**Calculated values of band gap and ionisation energy across films that contain oxygen**

The table that follows reports the band gap and ionisation energy of 12 films that contain oxygen, each calculated with PBEsol+D3(BJ) in GPAW. All structures had previously been relaxed with PBEsol, a different method from the one used for the properties.

```
crystal          crystal structure                     film  band gap (eV)  ionisation energy (eV)
Bi2TeO2(101)                I4/mmm                   11.4 Å           0.61                    3.87
Be3Te2O(110)                     –   12 Å, O at the surface           0.68                    4.22
GaInO3(10-10)             P6_3/mmc                    8.6 Å           1.11                    6.22
GaCuSO(11-20)                 P3m1                    3.5 Å           1.52                    5.22
Cd2As2SeO6(110)                  –  11 Å, Se at the surface           1.59                    6.22
In2O3(0001)                   R-3c                    7.3 Å           1.61                    6.76
Cd2As2O7(110)                 C2/m                   16.4 Å           1.78                    7.11
MgZn3O4(11-20)                P3m1                    4.9 Å           1.89                    5.91
AlGaO3(11-20)                  R3c                    9.8 Å           2.29                    7.12
GeTe2O6(010)                P2_1/c                   13.7 Å           2.37                    6.54
MgO(10-10)                wurtzite                   11.4 Å           2.78                    5.50
SiO2(110)                   C222_1                    4.3 Å           5.86                    8.14
```

Of all the entries, SiO2(110) reaches the highest ionisation energy, 8.14 eV, whereas Bi2TeO2(101) shows the lowest, 3.87 eV. There is a broad tendency for the band gap to be larger in crystals whose ionisation energy is higher.

An exception is In2O3(0001): its ionisation energy is higher than that of MgO(10-10) (6.76 eV against 5.50 eV), yet its band gap is smaller (1.61 eV against 2.78 eV). Of the entries, 3 crystals contain tellurium, and their mean ionisation energy is 4.88 eV, whereas the remaining crystals average 6.47 eV.